Data: basal-plane lattice thermal conductivity at 300 K and lattice parameter a of 8 crystals with the wurtzite structure, each value calculated in UPET 0.3.1 with PET-MAD-S 1.6+D3(BJ).

\begin{tabular}{lrr}
\hline
crystal & basal-plane lattice thermal conductivity at 300 K (W/(m K)) & a (Å) \\
\hline
SiC & 531 & 3.0678 \\
BP & 462 & 3.1830 \\
AlP & 122 & 3.8508 \\
GaP & 110 & 3.8200 \\
InP & 66 & 4.1434 \\
SiSn & 58 & 4.2301 \\
MgTe & 12 & 4.5425 \\
CdS & 11 & 4.1476 \\
\hline
\end{tabular}

The largest lattice parameter a belongs to MgTe (4.5425 Å), the smallest lattice parameter a to SiC (3.0678 Å). A higher basal-plane lattice thermal conductivity at 300 K generally goes with a smaller lattice parameter a. AlP and GaP run against this tendency. AlP has the higher basal-plane lattice thermal conductivity at 300 K, 122 W/(m K) against 110 W/(m K), but its lattice parameter a, 3.8508 Å, is larger than the 3.8200 Å of GaP. The lattice parameter a neither rises nor falls steadily along BP 3.1830 Å, AlP 3.8508 Å, GaP 3.8200 Å, InP 4.1434 Å, where only one element changes down a group.